Here are 16 films with (010) faces with their surface energy and minimum direct gap. Every value comes from a PBEsol calculation run in SIESTA.

```
crystal          crystal structure    film  surface energy (J/m²)  minimum direct gap (eV)
CoAs2(010)                  P2_1/c   5.8 Å                    1.5                     0.32
HfPt2TeSe5(010)                 Cm   3.8 Å                    0.6                     0.49
Na2In3AgS6(010)               C2/m   5.7 Å                    0.7                     0.55
Ge2TeS(010)                     Cm   9.9 Å                    0.4                     0.65
ScAlN2(010)                   C2/m   7.6 Å                    3.1                     0.74
Ga3InN4(010)                    Cm   8.2 Å                    1.7                     1.21
HfSnO4(010)                   Cmmm  10.2 Å                    1.4                     1.26
Ge5Te3S2(010)                   Cm   4.0 Å                    0.3                     1.39
MgSnO2(010)                 P2_1/m   5.3 Å                    0.9                     1.46
GaAgSeS(010)                    Cc  12.3 Å                    0.4                     1.50
Ti2N2O(010)                 Cmc2_1   9.0 Å                    1.5                     2.22
HfO2(010)                 P2_12_12   5.1 Å                    2.8                     2.56
Mg2ZnHgSe4(010)                 Cm   4.2 Å                    0.4                     2.65
ZrHfO4(010)                     Pc   5.0 Å                    1.8                     3.50
ZrTiO4(010)                     Pc   9.9 Å                    1.1                     3.65
Na2SO4(010)                   Fddd   9.8 Å                    0.5                     4.55
```

- Of all the crystals here, Na2SO4(010) has the largest minimum direct gap (4.55 eV) and CoAs2(010) the smallest (0.32 eV).
- In this set, the minimum direct gap does not follow the surface energy in any obvious way.
- Averaged over the 7 crystals that contain oxygen, the minimum direct gap is 2.74 eV. Averaged over all the others, it is 1.06 eV.